We use GPAW 26.7.0 to calculate, with HSE06@PBE, the minimum direct gaps of 8 crystals of space group F-43m that contain nitrogen. The table collects the results. Before these calculations, we relax the crystal structures with PBEsol. We obtain the mean atomic mass from the formula alone, not from the calculations.

| crystal | mean atomic mass (u) | minimum direct gap (eV) |
|---|---|---|
| SiGe5N8 | 35.95 | 3.2 |
| HfSi5N8 | 30.78 | 4.7 |
| ZrSi5N8 | 24.55 | 4.8 |
| Hf5GeN8 | 76.94 | 1.8 |
| Si5GeN8 | 23.22 | 4.9 |
| HfSn5N8 | 63.15 | 1.9 |
| Si5PbN8 | 32.83 | 3.7 |
| GeSn5N8 | 55.59 | 1.5 |

Si5GeN8 has the largest minimum direct gap in the table, 4.9 eV, and GeSn5N8 has the smallest minimum direct gap, 1.5 eV. Crystals with a larger minimum direct gap mostly have a lower mean atomic mass. Hf5GeN8 and GeSn5N8 break the tendency. The minimum direct gap is larger for Hf5GeN8 (1.8 eV, against 1.5 eV), while the mean atomic mass is higher for Hf5GeN8 (76.94 u, against 55.59 u). Splitting the table, we find a mean minimum direct gap of 4.3 eV among the 5 crystals that contain silicon and 1.7 eV among the remaining ones.